Density, formation energy and volume per atom of crystals of space group C2/m

We ran vdW-DF-cx calculations in SIESTA 5.4.2 on 12 crystals of space group C2/m, and what you see in the table are the resulting density, formation energy and volume per atom.

```
crystal      density (g/cm³)  formation energy (eV/atom)  volume per atom (Å³)
Hg2Pb3Te5              8.763                       -0.27                31.470
Hg2Pb3Se5              8.789                       -0.45                26.785
CuAsBr4                4.875                       -0.64                26.006
Hg2Pb3S5               8.170                       -0.57                24.047
Mg3Zn2Cd3S8            4.529                       -1.13                18.272
Ba2LaRuO6              6.506                       -2.67                15.585
Al4Ni3                 4.738                       -0.38                14.219
Sr3CdFe2O6             5.806                       -2.17                13.895
Al3Cu3Ir2             10.369                       -0.43                13.132
YAgW2O8                7.578                       -2.46                12.644
Zr3CN2                 7.080                       -1.87                12.261
HfTiN2                 9.978                       -2.08                10.583
```

For density, the two ends are Al3Cu3Ir2 at 10.369 g/cm³ and Mg3Zn2Cd3S8 at 4.529 g/cm³. If you try to match density against formation energy, nothing systematic comes out here. For the density, the 3 crystals that contain lead give a mean of 8.574 g/cm³, and all the others a mean of 6.829 g/cm³. Now follow one series down a group of the periodic table: Hg2Pb3S5 8.170 g/cm³, Hg2Pb3Se5 8.789 g/cm³, Hg2Pb3Te5 8.763 g/cm³. Here the density doesn't move in one direction all the way.